**Estimated Vickers hardness, transverse speed of sound and mean nearest-neighbour distance of crystals that contain tin**

The table below lists the estimated Vickers hardness, transverse speed of sound and mean nearest-neighbour distance of 7 crystals that contain tin, all calculated with PBEsol in the unnamed code.

```
crystal	structure	estimated Vickers hardness (GPa)	transverse speed of sound (km/s)	mean nearest-neighbour distance (Å)
Ge5SnN8	I-4	12.55	3.7	1.8568
Si2Ge2SnC	P3m1	8.69	3.5	2.1886
Ge2SnN4	Pm	8.49	3.2	1.8674
Si7Sn3	R3m	6.22	3.3	2.4135
Ge7Sn	Cm	6.17	2.8	2.4742
GeSn	wurtzite	4.80	2.4	2.6430
Si3Sn5	P-43m	4.75	2.5	2.6385
```

A higher estimated Vickers hardness tended to go with a smaller mean nearest-neighbour distance in this set. Against this tendency, Si2Ge2SnC had a higher estimated Vickers hardness than Ge2SnN4 (8.69 GPa against 8.49 GPa) but a mean nearest-neighbour distance that was larger (2.1886 Å against 1.8674 Å). GeSn gave the largest mean nearest-neighbour distance of all the crystals listed (2.6430 Å), and Ge5SnN8 gave the smallest mean nearest-neighbour distance (1.8568 Å).